### Crystals of space group Cm compared by bulk modulus, shear modulus and density

What follows is a table of 12 crystals of space group Cm, each given with its bulk modulus, shear modulus and density. None of these figures was measured: they come from calculations with MACE-MPA-0, carried out in MACE 0.3.16.

| crystal | bulk modulus (GPa) | shear modulus (GPa) | density (g/cm³) |
|---|---|---|---|
| AlGa7As5N3 | 70.24 | 32.18 | 5.2 |
| Ca2Mg4Bi3As | 37.54 | 22.01 | 5.1 |
| CoNiPdRuSi8 | 160.39 | 28.85 | 5.3 |
| VW2Si5Ge | 237.21 | 154.39 | 8.6 |
| HfIn2GeO7 | 111.01 | 40.01 | 6.1 |
| AlGaInAsP2 | 73.33 | 34.07 | 4.1 |
| Ga2In6SbAsP6 | 62.68 | 27.44 | 4.7 |
| Al2GaIn2As5 | 63.00 | 26.83 | 4.7 |
| Zn4B3SbO10 | 61.57 | 26.93 | 4.4 |
| TiNb2MoC2 | 216.85 | 62.14 | 7.4 |
| Zr2Nb3Si2N3 | 170.01 | 56.87 | 6.8 |
| Si8GePb3 | 61.03 | 23.87 | 5.1 |

The highest density in the table belongs to VW2Si5Ge (8.6 g/cm³), the lowest to AlGaInAsP2 (4.1 g/cm³). Crystals with a higher density tend, on the whole, to have a higher bulk modulus as well. The tendency does not hold everywhere. For Ca2Mg4Bi3As, the density is 5.1 g/cm³, above the 4.1 g/cm³ of AlGaInAsP2, but the bulk modulus of Ca2Mg4Bi3As, 37.54 GPa, is lower than that of AlGaInAsP2, 73.33 GPa.